Calculations with HSE06, carried out in VASP, gave the elastic constant C33, transverse speed of sound and bulk modulus of 12 crystals that contain silver shown in the table.

\begin{tabular}{lrrr}
\hline
crystal & C33 (GPa) & transverse speed of sound (km/s) & bulk modulus (GPa) \\
\hline
AlAgS2 (P3m1) & 182 & 2.77 & 81.6 \\
AlCd2AgS4 (I-42m) & 75 & 2.16 & 62.3 \\
Mg2AlAgSe4 (I-42m) & 64 & 2.13 & 52.9 \\
Mg2InAgSe4 (I-42m) & 60 & 1.90 & 49.0 \\
AgGaS2 (P3m1) & 176 & 1.89 & 78.3 \\
GaAgSe2 (I-42d) & 67 & 1.88 & 55.1 \\
AlAgTe2 (I-42d) & 59 & 1.85 & 45.3 \\
AlCd2AgSe4 (I-42m) & 65 & 1.84 & 53.2 \\
AlAgTe2 (P-4m2) & 63 & 1.82 & 45.9 \\
AlCd2AgTe4 (I-42m) & 55 & 1.71 & 42.0 \\
AlAgHg2Te4 (I-42m) & 55 & 1.60 & 42.6 \\
Ca2InAgSe4 (I-42m) & 45 & 1.34 & 38.2 \\
\hline
\end{tabular}

The highest bulk modulus in the set belonged to AlAgS2, at 81.6 GPa, while Ca2InAgSe4 had the lowest bulk modulus, at 38.2 GPa. On the whole, the bulk modulus and the elastic constant C33 rose together: crystals whose bulk modulus was higher mostly also had a higher elastic constant C33.

For Mg2InAgSe4 and AlAgTe2 (P-4m2), the relation was reversed: Mg2InAgSe4 had the higher bulk modulus (49.0 GPa, compared with 45.9 GPa), yet its elastic constant C33 (60 GPa) was lower than that of AlAgTe2 (P-4m2) (63 GPa). In the series AlCd2AgS4 62.3 GPa, AlCd2AgSe4 53.2 GPa, AlCd2AgTe4 42.0 GPa, where only one element changed down a group, the bulk modulus decreased at each step. For the 3 crystals that contain sulfur, the bulk modulus averaged 74.1 GPa. The other crystals averaged 47.1 GPa.

The calculations say nothing about whether each of these crystals can be prepared. Some have only been proposed in theory.